# Calculated defect formation energy and maximum shift of a host atom of lithium interstitials

VASP calculations with PBEsol gave the defect formation energy and maximum shift of a host atom of the 12 lithium interstitials in the table.

| crystal | crystal structure | defect | defect formation energy (eV) | max. shift of a host atom (Å) |
|---|---|---|---|---|
| GaAlN2 | P-4m2 | Li interstitial, cell of 33 atoms | 2.14 | 0.106 |
| MgGa2O4 | R3m | Li interstitial, cell of 29 atoms | 1.20 | 0.341 |
| Ga6PN5 | P3m1 | Li interstitial, cell of 37 atoms | 1.16 | 0.107 |
| Li3N | P6/mmm | Li interstitial, cell of 33 atoms | 0.87 | 0.447 |
| Si3Ge3N8 | P3 | Li interstitial, cell of 29 atoms | 0.80 | 0.190 |
| Ba3NbAlO7 | I4mm | Li interstitial, cell of 25 atoms | 0.58 | 0.806 |
| KSnAs | P6_3mc | Li interstitial, cell of 25 atoms | 0.38 | 0.248 |
| AlCuBrN | I2_12_12_1 | Li interstitial, +1.6% biaxial strain in the (001) plane, cell of 33 atoms | -0.19 | 0.197 |
| SiGe3Sn4 | P3m1 | Li interstitial, cell of 33 atoms | -0.30 | 0.111 |
| Cd2TeS | P3m1 | Li interstitial, −0.75% biaxial strain in the (0001) plane, cell of 37 atoms | -0.38 | 0.163 |
| CrWO4 | P-42_1m | Li interstitial, cell of 25 atoms | -0.95 | 0.151 |
| ZnCdO2 | P3m1 | Li interstitial, cell of 37 atoms | -1.55 | 0.157 |

The table shows no clear relation between maximum shift of a host atom and defect formation energy. The Li interstitial in Ba3NbAlO7 has the largest maximum shift of a host atom in the table (0.806 Å), and the Li interstitial in GaAlN2 has the smallest maximum shift of a host atom (0.106 Å). Reference for defect energies: neutral defects, atoms exchanged with the pure elements.